# Mean nearest-neighbour distance, surface energy and ionisation energy of films with (010) faces

We calculated mean nearest-neighbour distance, surface energy and ionisation energy for 6 films with (010) faces with PW91, running SIESTA 5.4.2. The values follow.

```
crystal	crystal structure	film	mean nearest-neighbour distance (Å)	surface energy (J/m²)	ionisation energy (eV)
TaInO4(010)	P2/c	11.6 Å	1.967	0.76	7.01
BaSbBr(010)	Fdd2	7.7 Å	3.054	0.30	3.07
Au2O3(010)	Fdd2	9.7 Å	2.012	1.24	6.49
YTaO4(010)	P2/c	16.3 Å	1.976	0.68	7.40
CuSbS2(010)	Pnma	9.6 Å	2.335	0.33	4.99
GaIn2Sb3(010)	Imm2	13.8 Å	2.775	0.41	4.35
```

Crystals with a higher ionisation energy mostly have a smaller mean nearest-neighbour distance. The tendency fails for YTaO4(010) and TaInO4(010): ionisation energy 7.40 eV against 7.01 eV, mean nearest-neighbour distance 1.976 Å against 1.967 Å. The crystal with the higher ionisation energy, YTaO4(010), has the larger mean nearest-neighbour distance.

Ionisation energy ranges from 3.07 eV for BaSbBr(010) to 7.40 eV for YTaO4(010). For the 3 crystals that contain oxygen, the ionisation energy averages 6.97 eV. The remaining crystals average 4.14 eV.